**Crystals that contain nickel with their computed net spin moment per atom and volume per atom**

Listed are 8 crystals that contain nickel together with their net spin moment per atom and volume per atom. The numbers come from calculations with PBE, run in VASP 6.6.1. Unlike the other columns, the mean atomic mass comes from the formula alone and needs no calculation.

| crystal | net moment per atom (μB) | volume per atom (Å³) | mean atomic mass (u) |
|---|---|---|---|
| Y4CdNi (F-43m) | 0.00 | 25.9 | 87.8 |
| Ta3Al2NiC (Fd-3m) | 0.00 | 14.1 | 95.4 |
| Rb3NiSb4 (Cmcm) | 0.00 | 40.8 | 100.3 |
| Ba2Ga4Ni5 (Cmce) | 0.00 | 18.4 | 77.0 |
| Zn2Co3Ni3C2 (R-3m) | 0.03 | 10.5 | 50.8 |
| Hf9Fe8Ni3 (I4/m) | 0.12 | 15.1 | 111.5 |
| Fe4NiPdPt2B4 (Amm2) | 0.73 | 10.4 | 68.5 |
| Mn2Fe3CoNi4 (P4mm) | 1.28 | 11.1 | 57.1 |

The net spin moment per atom mostly runs against the volume per atom. Crystals whose volume per atom is larger generally show a smaller net spin moment per atom. Compare Hf9Fe8Ni3 with Ta3Al2NiC. The volume per atom is 15.1 Å³ for Hf9Fe8Ni3 and 14.1 Å³ for Ta3Al2NiC, so Hf9Fe8Ni3 has the larger volume per atom. Even so, its net spin moment per atom is larger: 0.12 μB against 0.00 μB. The volume per atom barely separates Zn2Co3Ni3C2 from Fe4NiPdPt2B4, 10.5 Å³ against 10.4 Å³, while the net spin moment per atom does: 0.03 μB for Zn2Co3Ni3C2 and 0.73 μB for Fe4NiPdPt2B4.

PBE usually gives volumes slightly larger than measured, and so densities slightly too low.